Point defects in crystals that contain sulfur compared by maximum atomic spin moment and gap between filled and empty levels

Here we compare 10 point defects in crystals that contain sulfur by their maximum atomic spin moment and gap between filled and empty levels. All values come from calculations with r2SCANh in VASP. r2SCAN provides the relaxed crystal structures that these calculations start from.

```
crystal   crystal structure                              defect  max. spin moment of an atom (μB)  gap between filled and empty levels (eV)
Hg3S2Cl2              I2_13                              25% Se                             0.423                                     0.000
Li2S           antifluorite          Cd-doped, cell of 48 atoms                             0.237                                     0.989
Mg3TeSeS               Imm2          As-doped, cell of 30 atoms                             0.346                                     1.260
BeS             zinc blende          Sb-doped, cell of 54 atoms                             0.435                                     0.000
Cr2CdS4              spinel          Sb-doped, cell of 28 atoms                             3.251                                     0.000
Zn2BeS3                P3m1                              25% In                             0.248                                     0.151
InAgS2                I-42d          Pt-doped, cell of 32 atoms                             0.569                                     0.739
KBiS2                  R-3m  Bi-on-S antisite, cell of 28 atoms                             0.393                                     0.686
CrCuS2                  R3m          Mn-doped, cell of 28 atoms                             4.169                                     0.000
Cd3TeS2              Cmc2_1          Sb-doped, cell of 36 atoms                             0.257                                     0.968
```

As a rule, the maximum atomic spin moment is smaller where the gap between filled and empty levels is larger. As-doped Mg3TeSeS runs against this tendency: its gap between filled and empty levels is larger than that of Zn2BeS3 with 25% In (1.260 eV against 0.151 eV), yet its maximum atomic spin moment is larger (0.346 μB against 0.248 μB). Another exception comes from Pt-doped InAgS2 and Hg3S2Cl2 with 25% Se. The gap between filled and empty levels of Pt-doped InAgS2 is larger (0.739 eV versus 0.000 eV), yet Pt-doped InAgS2 has a larger maximum atomic spin moment than Hg3S2Cl2 with 25% Se, with 0.569 μB compared with 0.423 μB.